Calculated density and elastic constant C13 for 8 crystals of space group I4/m are tabulated here. Method: PET-OMat-S, program: UPET.

```
crystal     density (g/cm³)  C13 (GPa)
Ti4NbN5                 5.9      145.1
Pt4Mo                  18.8      214.1
Ba2CuTeSe6              5.3       11.4
Ba2CuMoSe6              5.7       25.5
AlNi4                   7.8      154.9
Y4ScAs5                 5.4       24.4
Ag4TeSe5                7.1       41.8
Hf5Se4                 10.5       62.5
```

Pt4Mo has the highest density (18.8 g/cm³), Ba2CuTeSe6 the lowest (5.3 g/cm³). The elastic constant C13 and the density tend to rise together, with some exceptions. The comparison between Ti4NbN5 and Ag4TeSe5 breaks the pattern. The elastic constant C13 is 145.1 GPa for Ti4NbN5 and 41.8 GPa for Ag4TeSe5, but the density of Ti4NbN5, 5.9 g/cm³, is lower than the 7.1 g/cm³ found for Ag4TeSe5.